## Crystals of space group R-3m compared by density of states near the Fermi level and Fermi velocity

Below you'll find density of states near the Fermi level and Fermi velocity for 19 crystals of space group R-3m. These are calculated values (LAK, run in VASP). The structures themselves come from an earlier relaxation with PBEsol, not with the method used here. The mean atomic mass column comes straight from the formula, not from the calculations.

| crystal | mean atomic mass (u) | DOS within 0.2 eV of the Fermi level (states/eV per atom) | mean Fermi velocity (×10⁵ m/s) |
|---|---|---|---|
| ScTiC2 | 29.21 | 0.423 | 6.0 |
| V2CO | 32.47 | 0.462 | 4.3 |
| NaCdO2 | 41.85 | 1.347 | 1.1 |
| AlCu | 45.26 | 0.307 | 9.5 |
| Zr2CO | 52.61 | 0.278 | 7.0 |
| Fe3Ni | 56.56 | 0.490 | 5.0 |
| FeCo | 57.39 | 0.718 | 3.8 |
| TiTaC2 | 63.21 | 0.268 | 7.6 |
| RuSi | 64.58 | 0.482 | 6.8 |
| NiHgO2 | 72.82 | 0.543 | 3.0 |
| ZrTaC2 | 74.05 | 0.254 | 8.2 |
| NbWC2 | 75.19 | 0.393 | 7.4 |
| NiMo | 77.32 | 1.129 | 4.5 |
| NiPd | 82.56 | 1.022 | 3.5 |
| HfTaC2 | 95.87 | 0.249 | 8.4 |
| GaInSb2 | 107.02 | 0.530 | 9.2 |
| TaMo | 138.45 | 0.834 | 6.2 |
| WMo | 139.90 | 0.646 | 7.3 |
| PtRh | 149.00 | 1.587 | 4.5 |

Of all the crystals listed, AlCu has the highest Fermi velocity and NaCdO2 the lowest Fermi velocity: 9.5 ×10⁵ m/s and 1.1 ×10⁵ m/s, respectively. As a rule, a higher density of states near the Fermi level goes along with a lower Fermi velocity in this table, though it doesn't hold for every pair. A case that breaks the pattern is GaInSb2. Its density of states near the Fermi level is higher than that of Zr2CO (0.530 states/eV per atom vs. 0.278 states/eV per atom), and still its Fermi velocity is higher, 9.2 ×10⁵ m/s against 7.0 ×10⁵ m/s for Zr2CO. Taking the 4 crystals that contain oxygen as one group, their mean Fermi velocity is 3.9 ×10⁵ m/s, while the other crystals average 6.5 ×10⁵ m/s.